Calculations with rVV10 in VASP 6.6.1 provided the density and volume per atom of the 9 crystals that contain boron collected in the following table. Of the quantities listed, the mean atomic mass alone is taken from the formula and not from the calculations.

```
crystal    structure  density (g/cm³)  mean atomic mass (u)  volume per atom (Å³)
InBN2           C2/m            5.450                  38.4                11.704
B2AsN          P-6m2            3.288                  27.6                13.959
GeB4            R-3m            3.889                  23.2                 9.895
InB3As2N2       Pmm2            4.409                  40.6                15.307
AlBN2           Amm2            2.467                  16.5                11.075
BSbN2           C2/m            4.736                  40.1                14.077
B4SbN3          Amm2            2.796                  25.9                15.367
AlB2As3         P3m1            4.204                  45.6                17.996
GaBSb2         P-6m2            4.689                  81.0                28.692
```

The values of the density span the interval between 2.467 g/cm³, found for AlBN2, and 5.450 g/cm³, found for InBN2. A higher density is, for the most part, accompanied by a higher mean atomic mass.

A counterexample is provided by InBN2 and AlB2As3. With a density of 5.450 g/cm³, InBN2 exceeds the 4.204 g/cm³ of AlB2As3 in this respect, yet its mean atomic mass is lower: 38.4 u, as opposed to 45.6 u for AlB2As3. That AlB2As3 is less dense than InBN2 while having the heavier atoms is explained by the space they occupy: 17.996 Å³ per atom in AlB2As3 and 11.704 Å³ in InBN2. Density depends only on mean atomic mass and volume per atom, and here the volume prevails. Although the density of BSbN2 (4.736 g/cm³) is close to that of GaBSb2 (4.689 g/cm³), the two crystals differ markedly in mean atomic mass: 40.1 u against 81.0 u.